Summary of work function and density of states near the Fermi level for films with (11-20) faces

Calculations with r2SCAN in VASP 6.6.1 gave the work function and density of states near the Fermi level listed here for 13 films with (11-20) faces. Structural relaxation had been done separately, with LDA.

| crystal | crystal structure | film | work function (eV) | DOS within 0.2 eV of the Fermi level (states/eV per atom) |
|---|---|---|---|---|
| Ti2CN(11-20) | R-3m | 7.5 Å | 3.511 | 0.34 |
| NbAlN2(11-20) | P-3m1 | 7.2 Å | 3.529 | 0.29 |
| TaNbN2(11-20) | P-6m2 | 4.4 Å | 4.081 | 0.76 |
| HfNbN2(11-20) | P-3m1 | 7.5 Å | 4.121 | 0.60 |
| LuAuGe(11-20) | P6_3mc | 4.3 Å | 4.215 | 0.35 |
| Al6NiRu(11-20) | P-6m2 | 6.3 Å | 4.533 | 0.29 |
| Ag2F(11-20) | CdI2 type | 5.8 Å | 4.533 | 0.14 |
| NiSnSb2(11-20) | R3m | 8.3 Å | 4.547 | 0.47 |
| TaN(11-20) | WC type | 7.3 Å | 4.575 | 0.49 |
| CoPdO2(11-20) | R-3m | 4.2 Å | 4.646 | 0.58 |
| Ni2PdPtSi2(11-20) | P3m1 | 7.7 Å | 4.850 | 0.48 |
| Ta3W2N5(11-20) | – | 7 Å, W at the surface | 4.935 | 0.46 |
| CrCuSe2(11-20) | R3m | 3.6 Å | 4.966 | 0.40 |

In this set, the density of states near the Fermi level did not follow the work function in any recognisable pattern. For the crystals that contain niobium, 3 in all, the mean work function came to 3.910 eV. The others averaged 4.531 eV.

Of all entries, the work function was largest for CrCuSe2(11-20) (4.966 eV) and smallest for Ti2CN(11-20) (3.511 eV). With almost equal work function (4.533 eV for Ag2F(11-20), 4.547 eV for NiSnSb2(11-20)), the two differed clearly in density of states near the Fermi level, at 0.14 states/eV per atom and 0.47 states/eV per atom.